# Calculated formation energy and volume per atom of crystals of space group R32

None of the numbers below were measured. The formation energy and volume per atom of these 10 crystals of space group R32 were calculated with PBE in VASP. The mean atomic mass is simply worked out from the formula, not calculated like the other properties.

```
crystal       formation energy (eV/atom)  mean atomic mass (u)  volume per atom (Å³)
LaGa3B4O12                        −2.369                 29.17                 10.27
Sc3GaO6                           −3.066                 30.06                 11.52
Sr3YSi8                           −0.341                 48.04                 22.79
ScIn3O6                           −2.036                 48.54                 12.96
HfFe2PbO6                         −1.648                 59.34                 11.41
HgGeO3                            −0.908                 64.24                 12.27
Cs7RbPb2Cl12                      −1.813                 84.35                 39.63
Ag3SI                             −0.119                 96.51                 24.78
Nd4Ni3Si                          −0.301                 97.64                 22.71
Ru11W                             −0.012                107.97                 13.96
```

A higher formation energy mostly comes with a higher mean atomic mass. Compare Sr3YSi8 with Cs7RbPb2Cl12. Sr3YSi8 has a higher formation energy, −0.341 eV/atom against −1.813 eV/atom, and still its mean atomic mass, at 48.04 u, is lower than that of Cs7RbPb2Cl12, at 84.35 u.